### The surface energy and mean nearest-neighbour distance of films with (001) faces that contain indium

The table covers 11 films with (001) faces that contain indium. Its columns give the surface energy and mean nearest-neighbour distance, as calculated with PET-MAD-S 1.6 in UPET 0.3.1.

```
crystal        crystal structure    film  surface energy (J/m²)  mean nearest-neighbour distance (Å)
Sc2InN3(001)                Immm   4.8 Å                    3.3                                 2.23
GaInO3(001)                 C2/m  11.8 Å                    1.6                                 1.89
ScInN2(001)             I4_1/amd   6.8 Å                    1.1                                 2.21
YInN2(001)              I4_1/amd   7.0 Å                    1.1                                 2.31
InN(001)               rock salt   4.6 Å                    0.9                                 2.30
GaInS3(001)                 C2/m  14.0 Å                    0.8                                 2.35
In(001)                      bcc   5.6 Å                    0.5                                 3.24
AlIn6(001)                  C2/m   9.4 Å                    0.4                                 3.08
InAs(001)              rock salt  11.3 Å                    0.4                                 2.78
InAu3Sb2(001)             I4/mmm   8.6 Å                    0.2                                 2.77
InCl(001)                   Cmcm   9.0 Å                    0.1                                 2.82
```

- The mean nearest-neighbour distance and the surface energy tend to move in opposite directions. A larger mean nearest-neighbour distance usually goes with a lower surface energy.
- Compare In(001) and InAu3Sb2(001). The mean nearest-neighbour distance is 3.24 Å for In(001) and 2.77 Å for InAu3Sb2(001). The surface energy is 0.5 J/m² for In(001) and 0.2 J/m² for InAu3Sb2(001). So In(001) has the larger mean nearest-neighbour distance but the higher surface energy.
- The table holds 4 crystals that contain nitrogen. The mean surface energy is 1.6 J/m² for these and 0.6 J/m² for the rest.